### Crystals that contain indium: density of states near the Fermi level, degree of spin polarisation near the Fermi level and net spin moment per atom

Below you'll find 13 crystals that contain indium with their density of states near the Fermi level, degree of spin polarisation near the Fermi level and net spin moment per atom. These are calculated values. The method was r2SCAN, run in GPAW 26.7.0. The mean atomic mass was not calculated. It is read off from the formula of each crystal.

\begin{tabular}{lrrrr}
\hline
crystal & DOS within 0.2 eV of the Fermi level (states/eV per atom) & mean atomic mass (u) & degree of spin polarisation (\%) & net moment per atom (μB) \\
\hline
InFe6Si (R-3m) & 0.564 & 59.7 & 41 & 1.9 \\
YInCo2 (Pmma) & 0.657 & 80.4 & 28 & 0.8 \\
InCuSn2O6 (Amm2) & 0.264 & 51.2 & 84 & 0.0 \\
InCoAgAu (F-43m) & 0.371 & 119.6 & 30 & 0.5 \\
VInAgF6 (F-43m) & 0.905 & 43.1 & 100 & 0.1 \\
MnInCu2 (Heusler) & 0.325 & 74.2 & 20 & 1.0 \\
InNi3Pd3Sn (Pmm2) & 0.633 & 91.1 & 37 & 0.3 \\
CrIn2F4 (I4/mmm) & 0.333 & 51.1 & 38 & 0.5 \\
In2FeF4 (I4/mmm) & 0.570 & 51.6 & 91 & 0.6 \\
InNi3Cu3Sn (Pmm2) & 0.637 & 75.0 & 36 & 0.1 \\
Sc2TiInO6 (R3) & 0.353 & 34.9 & 100 & 0.1 \\
SrMnInO4 (I4mm) & 0.209 & 45.9 & 65 & 0.5 \\
InCoNiCu (F-43m) & 0.630 & 74.0 & 44 & 0.5 \\
\hline
\end{tabular}

Crystals with a higher degree of spin polarisation near the Fermi level mostly have a lower mean atomic mass. It is a tendency, not a strict rule. InNi3Pd3Sn and MnInCu2 go against this. InNi3Pd3Sn has the higher degree of spin polarisation near the Fermi level, 37 % against 20 %. Yet its mean atomic mass is higher, 91.1 u against 74.2 u.